For 16 films with (100) faces, the work function and density of states near the Fermi level were calculated with PBE in CP2K 2026.2 and collected in the table below. The structures used here had first been relaxed with PBEsol.

| crystal | crystal structure | film | work function (eV) | DOS within 0.2 eV of the Fermi level (states/eV per atom) |
|---|---|---|---|---|
| Al3Cu2Ir(100) | Cmmm | 8.4 Å | 4.816 | 0.267 |
| NiPdSi2(100) | Pmn2_1 | 8.5 Å | 4.760 | 0.419 |
| SrNiCuAs2(100) | I-4m2 | 6.2 Å | 3.770 | 0.559 |
| HfCoNiSi2(100) | I-4m2 | 3.7 Å | 4.402 | 0.572 |
| NbW2CN2(100) | C2 | 6.1 Å | 3.474 | 0.477 |
| CuSnO2(100) | P4/nmm | 3.8 Å | 4.406 | 0.214 |
| LaPd2Ge2(100) | I4/mmm | 6.5 Å | 3.747 | 0.871 |
| SrRuO3(100) | Pnma | 8.2 Å | 4.574 | 0.878 |
| ZrHfC2(100) | P4/nmm | 4.9 Å | 3.568 | 0.548 |
| NbPSe(100) | Immm | 6.9 Å | 4.912 | 0.603 |
| CuSe2(100) | Pnnm | 10.0 Å | 4.935 | 0.564 |
| RuWO4(100) | Cmmm | 13.5 Å | 5.574 | 0.553 |
| ZrHfAl6(100) | I4mm | 9.9 Å | 4.415 | 0.419 |
| CoW2B2(100) | Immm | 4.7 Å | 4.606 | 0.808 |
| Al4CuAu(100) | I422 | 9.2 Å | 4.164 | 0.291 |
| Al2NiPt(100) | P2_1 | 14.2 Å | 4.578 | 0.289 |

Knowing the work function of a crystal here gave no clear indication of its density of states near the Fermi level. CoW2B2(100) and Al2NiPt(100) showed that a similar work function (4.606 eV against 4.578 eV) need not mean a similar density of states near the Fermi level: they had 0.808 states/eV per atom and 0.289 states/eV per atom.